Films that contain iridium: work function, surface energy and density of states near the Fermi level

The work function, surface energy and density of states near the Fermi level listed here for 10 films that contain iridium are calculated values. We obtained them with PBE in GPAW.

```
crystal	crystal structure	film	work function (eV)	surface energy (J/m²)	DOS within 0.2 eV of the Fermi level (states/eV per atom)
LaIr2Si2(100)	I4/mmm	6.2 Å	4.11	1.736	0.622
TaIr3(111)	Cu3Au type	4.5 Å	4.86	2.543	1.187
PtIrSi2(010)	P2_1/m	8.9 Å	4.87	1.991	0.420
MgMn2Ir(100)	Ama2	9.0 Å	4.18	1.397	1.021
CoIrSi4(11-20)	R-3m	5.8 Å	4.82	1.436	0.532
IrTe2(001)	Pa-3	6.5 Å	4.57	0.486	0.972
ZrIr3(111)	Cu3Au type	4.6 Å	4.38	2.240	0.753
TiIrSi2(100)	Pmn2_1	5.9 Å	4.63	1.368	0.621
Pt4Ir(001)	I4/m	3.9 Å	5.72	1.978	1.551
PtIrO4(100)	P-42_1m	9.1 Å	6.64	1.395	0.609
```

The largest work function here is that of PtIrO4(100), 6.64 eV, and the smallest is that of LaIr2Si2(100), 4.11 eV. We see no clear connection between the density of states near the Fermi level and the work function of these crystals. On average, the work function is 5.74 eV for the 3 crystals that contain platinum, and 4.51 eV for the rest.